The table lists the outward shift of the neighbours and gap between filled and empty levels of 21 point defects in crystals that contain gallium, calculated with r2SCAN in the unnamed code.

| crystal | crystal structure | defect | mean outward shift of neighbours (Å) | gap between filled and empty levels (eV) |
|---|---|---|---|---|
| MgGa2O4 | Imma | Ga-on-Mg antisite, cell of 28 atoms | -0.055 | 0.0 |
| Ga3In2P3S3 | Pmm2 | Ga vacancy (next to 3 P and 1 S), cell of 32 atoms | -0.403 | 0.0 |
| GaSb | zinc blende | Ga-on-Sb antisite, cell of 32 atoms | -0.183 | 0.0 |
| AlGaPN | P3m1 | Ga-on-P antisite (next to 3 Al and 1 Ga), +0.8% biaxial strain in the (0001) plane, cell of 32 atoms | 0.069 | 0.0 |
| Ga4In3Sb6As | Cm | Ga-on-In antisite (site 3 of 3), cell of 28 atoms | -0.134 | 0.0 |
| GaIn4P5 | R3m | In-on-P antisite (site 1 of 5), cell of 30 atoms | 0.172 | 0.0 |
| GaInCu2O4 | C2/m | Ga vacancy, cell of 31 atoms | 0.344 | 0.0 |
| Ga3AlAs4 | P-43m | Al vacancy, cell of 63 atoms | -0.194 | 0.0 |
| AlGaIn4As6 | Cm | As vacancy (site 3 of 4), cell of 35 atoms | -0.214 | 0.0 |
| AlGa2In5Sb8 | Amm2 | In-on-Sb antisite (next to 2 Ga and 2 In), cell of 32 atoms | -0.027 | 0.0 |
| GaP | zinc blende | P-on-Ga antisite, cell of 32 atoms | 0.061 | 0.4 |
| AlGaBAs3 | P3m1 | Al-on-Ga antisite, cell of 24 atoms | 0.002 | 0.6 |
| GaInAsP | Pmm2 | P-on-As antisite, cell of 32 atoms | -0.061 | 0.8 |
| AlGa2In3N6 | Cm | Ga-on-In antisite (site 2 of 3), cell of 36 atoms | -0.154 | 1.1 |
| Sc3Ga2InN6 | Cm | Sc-on-Ga antisite (site 1 of 2), cell of 24 atoms | 0.035 | 1.6 |
| Ga3AsP2 | P3m1 | As-on-P antisite (site 1 of 2), cell of 24 atoms | 0.054 | 1.6 |
| Ga3AlN4 | C2/m | Ga-on-Al antisite, cell of 32 atoms | 0.036 | 1.7 |
| LaGaO3 | Imma | Ga-on-La antisite, cell of 30 atoms | -0.385 | 3.1 |
| Sc2GaInO6 | R3 | Ga-on-In antisite, cell of 40 atoms | -0.121 | 3.9 |
| AlGaO3 | R-3 | Al-on-Ga antisite, cell of 40 atoms | -0.050 | 5.1 |
| Al3GaO6 | R3 | Ga-on-Al antisite (site 2 of 3), cell of 70 atoms | 0.052 | 5.7 |

Of all the entries, the Ga vacancy in GaInCu2O4 has the largest outward shift of the neighbours, at 0.344 Å. The smallest outward shift of the neighbours, -0.403 Å, is found for the Ga vacancy in Ga3In2P3S3. In this table the outward shift of the neighbours and the gap between filled and empty levels show no clear relation.